Using CP2K with PBE, the distance to the site's neighbours and change in volume per atom were computed for 15 point defects in crystals that contain lead. The table below summarises the results.

```json
[
  {"crystal": "CsPb2Br5", "crystal structure": "I4/mcm", "defect": "Rb-doped, cell of 32 atoms", "mean distance to neighbours (Å)": 3.81, "change in volume (%)": -1.4},
  {"crystal": "Au2Pb", "crystal structure": "cubic Laves", "defect": "Bi-doped, cell of 24 atoms", "mean distance to neighbours (Å)": 3.40, "change in volume (%)": -0.1},
  {"crystal": "SnPb3Te3Se", "crystal structure": "P4/mmm", "defect": "Bi-doped, cell of 32 atoms", "mean distance to neighbours (Å)": 3.24, "change in volume (%)": 0.6},
  {"crystal": "SnPb2Se3", "crystal structure": "P-3m1", "defect": "Cl-doped, cell of 24 atoms", "mean distance to neighbours (Å)": 3.18, "change in volume (%)": 0.5},
  {"crystal": "SnPb4Se5", "crystal structure": "R-3m", "defect": "6.67% Bi", "mean distance to neighbours (Å)": 3.18, "change in volume (%)": 1.1},
  {"crystal": "Ta3Pb", "crystal structure": "Pm-3n", "defect": "16.7% Nb", "mean distance to neighbours (Å)": 3.14, "change in volume (%)": 0.2},
  {"crystal": "PbTe", "crystal structure": "rock salt", "defect": "As-doped, cell of 32 atoms", "mean distance to neighbours (Å)": 3.09, "change in volume (%)": -2.0},
  {"crystal": "PbS2", "crystal structure": "Ibam", "defect": "12.5% In, +1% biaxial strain in the (100) plane", "mean distance to neighbours (Å)": 3.09, "change in volume (%)": -0.4},
  {"crystal": "PbSe", "crystal structure": "rock salt", "defect": "12.5% Bi", "mean distance to neighbours (Å)": 3.06, "change in volume (%)": -0.2},
  {"crystal": "Pb6Te5Se", "crystal structure": "C2/m", "defect": "As-doped, cell of 24 atoms", "mean distance to neighbours (Å)": 3.06, "change in volume (%)": -2.3},
  {"crystal": "SnPbSeS", "crystal structure": "Pmm2", "defect": "12.5% Ga", "mean distance to neighbours (Å)": 3.00, "change in volume (%)": -1.8},
  {"crystal": "Sn2Pb5Se3S4", "crystal structure": "Imm2", "defect": "12.5% P", "mean distance to neighbours (Å)": 2.92, "change in volume (%)": -0.8},
  {"crystal": "SnPbTeS", "crystal structure": "R3m", "defect": "Ga-doped, cell of 28 atoms", "mean distance to neighbours (Å)": 2.87, "change in volume (%)": -3.7},
  {"crystal": "Si3Pb", "crystal structure": "R3m", "defect": "4.76% As", "mean distance to neighbours (Å)": 2.65, "change in volume (%)": 0.9},
  {"crystal": "SnPb2O4", "crystal structure": "P4_2/mbc", "defect": "Ta-doped, cell of 28 atoms", "mean distance to neighbours (Å)": 2.01, "change in volume (%)": 0.7}
]
```

Across these crystals, the change in volume per atom varied without any evident pattern with respect to the distance to the site's neighbours. For the 4 crystals in the table that contain tellurium, the change in volume per atom averaged -1.9 %. The remaining crystals averaged -0.1 %.